How films that contain silicon compare in density of states near the Fermi level, work function and mean nearest-neighbour distance

Here are 13 films that contain silicon with their density of states near the Fermi level, work function and mean nearest-neighbour distance. Every value comes from a PBEsol calculation run in VASP.

```
crystal,crystal structure,film,DOS within 0.2 eV of the Fermi level (states/eV per atom),work function (eV),mean nearest-neighbour distance (Å)
ZrSi2(001),Fddd,8.9 Å,0.6,3.394,2.542
MgBeFe2Ni2Si2(110),–,"8 Å, Mg at the surface",0.6,3.706,2.298
ScAuSi(11-20),P-6m2,6.3 Å,0.5,4.414,2.586
Co2NiMo2Si4(11-20),P3m1,5.6 Å,0.6,4.580,2.292
TiNbSi4(100),Pmma,5.4 Å,0.4,4.593,2.478
AlNi3Si2(100),–,"8 Å, Al at the surface",0.5,4.196,2.280
CeIr2Si2(100),I4/mmm,6.1 Å,1.7,4.260,2.503
Ti4AlSi3(100),–,"13 Å, Al at the surface",0.5,3.396,2.470
CoNiSi4(100),P4/nmm,7.5 Å,0.4,5.037,2.294
NiIrSiGe(110),Pmm2,6.8 Å,0.4,4.750,2.376
Co3Ni2Si10(100),C2/m,10.9 Å,0.4,4.982,2.271
TiSi2(001),Cmcm,7.1 Å,0.5,4.492,2.453
PdPtSiGe(010),Pmc2_1,6.1 Å,0.5,4.353,2.420
```

Look down the table and a trend appears: crystals whose work function is larger usually have a density of states near the Fermi level that is lower. Not every crystal fits. Co2NiMo2Si4(11-20) has a work function of 4.580 eV and AlNi3Si2(100) one of 4.196 eV, so the work function of Co2NiMo2Si4(11-20) is larger. Yet the density of states near the Fermi level of Co2NiMo2Si4(11-20) is higher: 0.6 states/eV per atom against 0.5 states/eV per atom. No crystal in the table exceeds the work function of CoNiSi4(100), at 5.037 eV, and none falls below that of ZrSi2(001), at 3.394 eV.